The formation energy, mean nearest-neighbour distance and density of crystals of two elements, as calculated

Below are the formation energy, mean nearest-neighbour distance and density of 9 crystals of two elements, all calculated with r2SCAN in VASP.

```
crystal	formation energy (eV/atom)	mean nearest-neighbour distance (Å)	density (g/cm³)
BaCl2 (fluorite)	-2.936	3.193	3.450
RbF (rock salt)	-2.892	2.818	3.876
Ag2Mo (Immm)	0.658	2.673	10.365
Cs2S3 (Cmc2_1)	-1.005	2.631	3.421
NbCu5 (P6_322)	0.181	2.564	8.926
Zn3As2 (Pn-3m)	-0.043	2.536	5.718
WAs (wurtzite)	0.504	2.514	12.397
Al2Co (I4_1/amd)	-0.296	2.443	4.578
NiCu3 (Fm-3m)	0.056	2.442	9.236
```

On the whole, the density rises with the formation energy in this table. Compare Ag2Mo with WAs. The formation energy of Ag2Mo is higher (0.658 eV/atom against 0.504 eV/atom), and still its density of 10.365 g/cm³ is lower than that of WAs, which is 12.397 g/cm³.